Runs with PBEsol in the unnamed code give the mean nearest-neighbour distance, formation energy and density of 6 crystals that contain niobium shown below. Unlike the other values, the mean atomic mass follows directly from the formula.

| crystal | structure | mean nearest-neighbour distance (Å) | formation energy (eV/atom) | mean atomic mass (u) | density (g/cm³) |
|---|---|---|---|---|---|
| Ta6Nb | R-3 | 2.828 | 0.0041 | 168 | 15.84 |
| TaNb2In | P2/c | 2.791 | 0.1966 | 120 | 10.47 |
| NbV3S8 | C2/m | 2.329 | -0.8950 | 42 | 4.24 |
| La2NbVO8 | I-4 | 1.902 | -3.1234 | 46 | 5.60 |
| NaNbSO2 | P4/mmm | 2.224 | -1.9768 | 36 | 3.93 |
| NbV5C3 | P31m | 2.006 | -0.5041 | 43 | 6.34 |

As a rule, where the density is higher, the mean atomic mass is higher too. Not every pair follows the rule. The density of NbV5C3 is higher than that of La2NbVO8, 6.34 g/cm³ against 5.60 g/cm³, yet its mean atomic mass, 43 u, is lower than that of La2NbVO8, 46 u. Although its atoms are heavier, La2NbVO8 is the less dense crystal. The reason is space: the volume per atom of La2NbVO8 is 13.6 Å³, while that of NbV5C3 is 11.2 Å³. Since density equals mean atomic mass divided by volume per atom, this outweighs the heavier atoms. The highest density belongs to Ta6Nb (15.84 g/cm³), the lowest to NaNbSO2 (3.93 g/cm³). Of the crystals listed, 3 contain vanadium. Their mean density is 5.39 g/cm³, that of the others 10.08 g/cm³.